# Crystals of space group I-4m2 that contain antimony compared by shear modulus and density

Using SIESTA 5.4.2 and the PBEsol method, we computed the shear modulus and density for 6 crystals of space group I-4m2 that contain antimony, and the table gathers them in one place.

| crystal | shear modulus (GPa) | density (g/cm³) |
|---|---|---|
| In2BSb3 | 22.6 | 5.83 |
| Al2GaSb3 | 30.1 | 4.60 |
| AlIn2Sb3 | 23.6 | 5.22 |
| MnAuSb | 21.2 | 9.64 |
| In5Sb3As2 | 22.0 | 5.56 |
| AlGa2Sb3 | 30.8 | 5.03 |

The highest density belongs to MnAuSb (9.64 g/cm³), while Al2GaSb3 has the lowest (4.60 g/cm³). On the whole, the density and the shear modulus move in opposite directions: where the density is higher, the shear modulus is usually lower. Compare In2BSb3 and In5Sb3As2: the density is higher for In2BSb3 (5.83 g/cm³, against 5.56 g/cm³), while the shear modulus is higher (22.6 GPa, against 22.0 GPa). If we separate the 3 crystals that contain aluminium from the rest, the mean density comes to 4.95 g/cm³ for that group and 7.01 g/cm³ for the others.